Using VASP 6.6.1 at the PBEsol level, we obtain the effective electron mass, volume per atom and formation energy of 10 crystals that contain gallium, listed in the table.

\begin{tabular}{lrrrr}
\hline
crystal & structure & electron mass (mₑ) & volume per atom (Å³) & formation energy (eV/atom) \\
\hline
AlGa2In2As4P & Cm & 0.04 & 24.22 & -0.2847 \\
LiGaSe2 & Pna2\_1 & 0.24 & 23.13 & -0.8829 \\
AlGa2As3 & Cc & 0.06 & 22.77 & -0.3511 \\
ZnGa4As4S & R3m & 0.04 & 22.07 & -0.3927 \\
CaGa2S4 & Cccm & 0.47 & 21.34 & -1.1462 \\
SrCaGaSbO6 & I-4 & 0.33 & 11.88 & -2.3396 \\
YSc2GaN4 & P2/m & 0.21 & 11.68 & -1.4495 \\
La2AlGaO6 & P4/mcc & 0.60 & 11.22 & -3.1249 \\
Al2Ga2GeO8 & Cm & 0.33 & 10.45 & -2.3652 \\
Al2GaBiO6 & R3 & 0.59 & 10.19 & -2.2843 \\
\hline
\end{tabular}

In most cases a higher formation energy comes with a smaller effective electron mass. Al2GaBiO6 departs from this tendency. Its formation energy is higher than that of Al2Ga2GeO8 (-2.2843 eV/atom against -2.3652 eV/atom), but its effective electron mass is larger (0.59 mₑ against 0.33 mₑ).